### Crystals that contain rhodium, calculated elastic constant C11 and mean nearest-neighbour distance

The table lists 14 crystals that contain rhodium with their elastic constant C11 and mean nearest-neighbour distance, calculated with PET-OMat-S in UPET.

```
crystal,structure,C11 (GPa),mean nearest-neighbour distance (Å)
MgRhAs2,R3m,67,2.4226
AuRhPb4,I422,82,2.9996
Rh4PbAs,R-3m,173,2.4860
YRh,CsCl type,190,2.9722
Al3RhN,Pm-3m,215,2.1396
Li2ScTaRh4,R-3m,216,2.6185
LaRh5,P6/mmm,223,2.7206
Mn2CoRhGe2,P-6m2,250,2.4612
Al3PtRhRu,P4mm,286,2.5860
Al5Rh4Ru,P4/m,346,2.5763
Co2Rh,CdI2 type,360,2.5024
NbRh3,Cu3Au type,367,2.7567
AlRhRuW,P4mm,407,2.6159
RhW,P4/mmm,575,2.7557
```

The elastic constant C11 does not follow the mean nearest-neighbour distance in any clear way here. The highest elastic constant C11 in the table is found for RhW (575 GPa), the lowest for MgRhAs2 (67 GPa).